Crystals of space group P2/m that contain sulfur compared by density and lattice parameter b

The 13 crystals of space group P2/m that contain sulfur in this table are compared by density and lattice parameter b. The calculations used r2SCAN+rVV10 and were run in VASP 6.6.1. A calculated result does not establish that a crystal can be made, and some of the crystals considered here exist only on paper.

| crystal | density (g/cm³) | b (Å) |
|---|---|---|
| Sb4Se3S3 | 5.281 | 3.962 |
| HfSnSe2S2 | 5.890 | 3.715 |
| HfPtSe2S2 | 7.363 | 3.663 |
| HfSnS4 | 5.156 | 3.633 |
| GeSnSe2S2 | 4.922 | 3.631 |
| PtSnS4 | 5.851 | 3.613 |
| HfPt2SnS8 | 6.264 | 3.603 |
| TiSnSe2S2 | 4.674 | 3.600 |
| HfPtS4 | 6.741 | 3.593 |
| HfPdS4 | 5.602 | 3.587 |
| HfTiS4 | 4.729 | 3.524 |
| WSnS4 | 5.625 | 3.460 |
| PtWS4 | 7.326 | 3.413 |

The density ranges from 4.674 g/cm³ for TiSnSe2S2 to 7.363 g/cm³ for HfPtSe2S2. The table shows no clear relation between density and lattice parameter b. Of the crystals in the table, 5 contain platinum. Their mean density is 6.709 g/cm³, against 5.235 g/cm³ for the remaining crystals.